A table of crystals that contain strontium with their Young's modulus and density

Each row is one of 13 crystals that contain strontium. The Young's modulus and density come from calculations with PET-OMat-S. The program was UPET.

```
crystal,Young's modulus (GPa),density (g/cm³)
Sr2CrAgO4 (P4/mmm),135.4,5.5
SrCaZn4P4 (C2/m),102.1,4.2
SrSi2 (P4_132),76.7,3.4
SrCo2SeC (I4mm),148.5,6.4
Sr2FeOsO6 (Fm-3m),198.2,6.9
SrEuSi3Ge (Imm2),79.2,4.8
Sr4NbSbS8 (C2/m),51.6,3.7
SrCdSn2P4 (I-4),29.2,4.0
Sr2TiMnO6 (P4/mmm),249.2,5.2
Sr4TeSe3 (Pm-3m),61.9,4.5
Sr2Au3PdGe4 (I2_12_12_1),60.2,8.9
Sr2ZrHfO6 (P4/mmm),233.9,6.3
SrPtSn3 (I4mm),47.2,7.8
```

Of all the crystals here, Sr2Au3PdGe4 has the highest density: 8.9 g/cm³. At the other end sits SrSi2, with 3.4 g/cm³. Sorting by Young's modulus does not sort by density. In this set they seem unrelated.

Bear in mind that some of these crystals exist only on paper. Calculations of this kind cannot show which ones can be made.